Density, lattice parameter a and minimum direct gap of crystals of space group I-42d

The values in the table are computed ones: the density, lattice parameter a and minimum direct gap of 16 crystals of space group I-42d, from HISS runs in the unnamed plane-wave code. The mean atomic mass is not a calculated property here. It is taken straight from the composition given by the formula.

```
crystal  density (g/cm³)   a (Å)  minimum direct gap (eV)  mean atomic mass (u)
SiO2                 2.1  5.0403                      8.6                    20
GeS2                 3.2  5.6537                      4.6                    46
AlCuS2               3.5  5.3283                      3.7                    39
CdSiP2               4.0  5.6636                      2.3                    51
MgGeAs2              4.2  5.9408                      2.0                    62
MgGeSb2              4.6  6.4005                      1.4                    85
CdGeP2               4.6  5.7272                      2.2                    62
ScCuTe2              4.9  6.2470                      2.3                    91
YCuTe2               5.0  6.4194                      2.5                   102
CdSiAs2              5.1  5.8792                      2.0                    73
SiPbP2               5.5  6.6600                      0.9                    74
GaCuSe2              5.5  5.6260                      2.0                    73
AgInTe2              5.9  6.5095                      1.4                   119
ZnPbP2               5.9  5.7118                      1.0                    84
InCuTe2              6.0  6.2224                      1.5                   108
GePbP2               6.0  6.7321                      0.6                    85
```

Most crystals with a higher density show a smaller minimum direct gap, but this holds as a tendency rather than a rule. An example that breaks the trend is YCuTe2, which has a higher density than MgGeAs2 (5.0 g/cm³ and 4.2 g/cm³) but a minimum direct gap that is larger (2.5 eV and 2.0 eV). We see the same kind of deviation for InCuTe2 relative to SiPbP2. Its density is higher (6.0 g/cm³, compared with 5.5 g/cm³ for SiPbP2), and still its minimum direct gap is larger, at 1.5 eV as opposed to 0.9 eV. In the minimum direct gap column the two ends are SiO2 and GePbP2: SiO2 has the largest minimum direct gap with 8.6 eV, and GePbP2 the smallest minimum direct gap with 0.6 eV.